Crystals of space group P3m1: mean nearest-neighbour distance and density

For 7 crystals of space group P3m1 we calculated the mean nearest-neighbour distance and density with PBE, using the unnamed code. The results are collected in the table below. Mean atomic masses were computed from the chemical formulae and do not depend on the calculations.

```
crystal,mean atomic mass (u),mean nearest-neighbour distance (Å),density (g/cm³)
FeCuSO,41.86,2.08,4.73
ZnSnN2,53.03,2.06,6.27
Ga6Sb2As3P,76.47,2.66,6.09
Si4Ge5Pb2C,75.16,2.38,5.44
NbAl2Mo3N6,43.23,2.10,7.45
ZnCuS2,48.26,2.30,4.23
YAuSe2,110.95,2.71,6.61
```

A larger mean nearest-neighbour distance is, on the whole, accompanied by a higher mean atomic mass. This tendency is not without exceptions. NbAl2Mo3N6 has a larger mean nearest-neighbour distance than ZnSnN2 (2.10 Å against 2.06 Å), yet its mean atomic mass is lower (43.23 u against 53.03 u). Values of the mean nearest-neighbour distance range from 2.06 Å for ZnSnN2 to 2.71 Å for YAuSe2.